## Calculated work function and net spin moment per atom of single layers

Calculations with LDA in SIESTA 5.4.2 give the work function and net spin moment per atom of the 11 single layers listed here. All structures used here had previously been relaxed with PBE+D3(BJ).

\begin{tabular}{lrr}
\hline
crystal & work function (eV) & net moment per atom (μB) \\
\hline
VBrO & 5.04 & 0.67 \\
Ta3VSe8 & 5.21 & 0.05 \\
Ni3CuI8 & 5.35 & 0.45 \\
VSe2 & 5.38 & 0.14 \\
HfVSe4 & 5.56 & 0.19 \\
VSnSe4 & 5.73 & 0.13 \\
Hf2VSe6 & 5.76 & 0.13 \\
HfVS4 & 6.02 & 0.17 \\
VSn4S10 & 6.22 & 0.07 \\
Mn2FeO6 & 7.54 & 0.89 \\
CrCo3O8 & 7.83 & 0.22 \\
\hline
\end{tabular}

The work function does not follow the net spin moment per atom in any clear way for these crystals. The largest work function in the table belongs to CrCo3O8 (7.83 eV), the smallest to VBrO (5.04 eV).